Listed here are 6 chlorine vacancies with their defect formation energy and gap between filled and empty levels. The values come from calculations with PBE+D3(BJ), run in the unnamed code.

```
crystal,crystal structure,defect,defect formation energy (eV),gap between filled and empty levels (eV)
CdCl2,R-3m,"Cl vacancy, cell of 47 atoms",1.76,0.25
AlCl3,C2/m,"Cl vacancy (site 2 of 2), +2.4% biaxial strain in the (001) plane, cell of 31 atoms",4.23,0.98
ZrPCl,P3m1,"Cl vacancy, +2.4% biaxial strain in the (0001) plane, cell of 26 atoms",3.94,0.00
MgCl2,CdI2 type,"Cl vacancy, cell of 26 atoms",1.65,0.85
ScCl3,R-3,"Cl vacancy, +1.5% biaxial strain in the (0001) plane, cell of 31 atoms",3.90,0.04
Nb2Br5Cl3,Cm,"Cl vacancy (site 2 of 3), cell of 29 atoms",2.77,0.00
```

Sorting the table by gap between filled and empty levels does not bring the defect formation energies into any clear order. Of the crystals listed, the Cl vacancy in AlCl3 has the highest defect formation energy, 4.23 eV, and the Cl vacancy in MgCl2 the lowest, 1.65 eV.

The defects are neutral, and their energies are for atoms exchanged with the pure elements.